Calculated band gap and lattice parameter a of crystals of space group C2/m that contain silicon

Table 1 lists the band gap and lattice parameter a of 11 crystals of space group C2/m that contain silicon, calculated at the vdW-DF-C09 level with SIESTA 5.4.2. The column of mean atomic masses follows from the composition alone and required no calculation.

```
crystal    mean atomic mass (u)  band gap (eV)   a (Å)
Si3CO8                       19           2.74   8.528
TiSi3O8                      22           1.66   8.551
Si3GeO8                      24           3.38   8.494
ZrSi3O8                      25           2.93   8.547
Si3SnO8                      28           2.81   8.575
Zr2SiGeO8                    34           1.10   9.215
CoNi3Si8                     38           0.00  12.660
SiGeSn2O8                    39           0.89   9.064
Hf2SiGeO8                    49           1.37   9.170
SiGePb2O8                    54           0.34   9.234
BaSi2                        64           0.00  12.193
```

CoNi3Si8 shows the largest lattice parameter a in the set, 12.660 Å, and Si3GeO8 the smallest, 8.494 Å. A larger lattice parameter a mostly goes together with a smaller band gap. Exceptions do occur. ZrSi3O8 has a larger lattice parameter a than Si3CO8 (8.547 Å against 8.528 Å), yet its band gap is larger (2.93 eV against 2.74 eV). The lattice parameter a hardly distinguishes TiSi3O8 (8.551 Å) from Si3GeO8 (8.494 Å), but the band gap does, at 1.66 eV and 3.38 eV.